### Calculated maximum shift of a host atom and defect formation energy of point defects in crystals that contain niobium

Using PBE+D3(BJ) as implemented in VASP 6.6.1, we computed the maximum shift of a host atom and defect formation energy of 16 point defects in crystals that contain niobium. The table below summarizes these values.

```
crystal       crystal structure                                             defect  max. shift of a host atom (Å)  defect formation energy (eV)
Nb2W2Se5S3                 P3m1        Nb vacancy (next to 6 Se), cell of 35 atoms                            0.1                         4.399
ScNbSe2S2                  P3m1                       Sc vacancy, cell of 23 atoms                            0.6                         5.463
TaNbS4                 P6_3/mmc         S vacancy (next to 3 Nb), cell of 35 atoms                            0.3                         2.450
NbMo2SnS8                 P-6m2                       Mo vacancy, cell of 35 atoms                            0.5                         6.220
NbSnSe2S2                  P3m1                 S-on-Sn antisite, cell of 24 atoms                            0.1                         1.982
NbWMo2S8                   P3m1          S vacancy (site 4 of 8), cell of 35 atoms                            0.1                         2.844
Nb2Mo2Te3Se5                 Pm         Se vacancy (site 5 of 5), cell of 23 atoms                            0.2                         2.857
TaNbTe2Se2                P-6m2                Te-on-Se antisite, cell of 24 atoms                            0.1                         0.597
NbW3Se4S4                  P3m1         Se vacancy (site 1 of 4), cell of 35 atoms                            0.0                         2.374
NbS2                   P6_3/mmc                   H interstitial, cell of 25 atoms                            0.0                        -0.476
Nb3Cl8                    P-3m1         Cl vacancy (site 4 of 4), cell of 43 atoms                            0.1                         4.172
TaNbSe2S2                 P-6m2                       Se vacancy, cell of 23 atoms                            0.4                         2.466
NbTeSe                    P-6m2                Se-on-Te antisite, cell of 24 atoms                            0.0                        -0.676
NbMo3S8                    Pmm2  Nb-on-Mo antisite (site 2 of 3), cell of 24 atoms                            0.0                        -0.428
Ta2NbTe4Se2                  Cm  Nb-on-Te antisite (site 2 of 4), cell of 27 atoms                            0.2                         3.184
NbWSeS3                    P3m1                        W vacancy, cell of 23 atoms                            0.1                         5.229
```

Crystals with a higher defect formation energy tend to have a larger maximum shift of a host atom as well. Compare the W vacancy in NbWSeS3 with the Se vacancy in TaNbSe2S2. The defect formation energy is higher for the W vacancy in NbWSeS3 (5.229 eV against 2.466 eV), but the maximum shift of a host atom of the W vacancy in NbWSeS3 is smaller (0.1 Å against 0.4 Å). The defect formation energy ranges from -0.676 eV for the Se-on-Te antisite in NbTeSe up to 6.220 eV for the Mo vacancy in NbMo2SnS8.

The defects studied carry no charge, and their energies are for atoms exchanged with the pure elements.